### Calculated gap between filled and empty levels and maximum atomic spin moment for point defects in crystals that contain tungsten

The table below lists gap between filled and empty levels and maximum atomic spin moment for 7 point defects in crystals that contain tungsten. All values are calculated, using LAK in VASP. The structures were relaxed with PBEsol before these calculations.

```
crystal   crystal structure                                                             defect  gap between filled and empty levels (eV)  max. spin moment of an atom (μB)
WMo2Se6                   –  Mo-on-Se antisite (next to 2 Mo and 1 W), sheet, cell of 27 atoms                                       0.6                             1.929
MnWO4                  P2/c                                         Nb-doped, cell of 24 atoms                                       0.0                             4.305
ZnCdW2O8                 P2                          W vacancy (6-fold site), cell of 23 atoms                                       0.0                             1.076
WO3               ReO3 type                                   O interstitial, cell of 33 atoms                                       0.0                             1.605
W3MoO12                P4mm                          W vacancy (site 2 of 3), cell of 31 atoms                                       0.0                             0.382
WMoO6                  P4cc                                          V-doped, cell of 32 atoms                                       0.0                             0.174
K2WO4                  C2/m                                          V-doped, cell of 28 atoms                                       0.3                             0.359
```

Of all these crystals, Nb-doped MnWO4 has the largest maximum atomic spin moment and V-doped WMoO6 the smallest. The values are 4.305 μB and 0.174 μB. Gap between filled and empty levels and maximum atomic spin moment don't seem related here. Neither one tells you much about the other.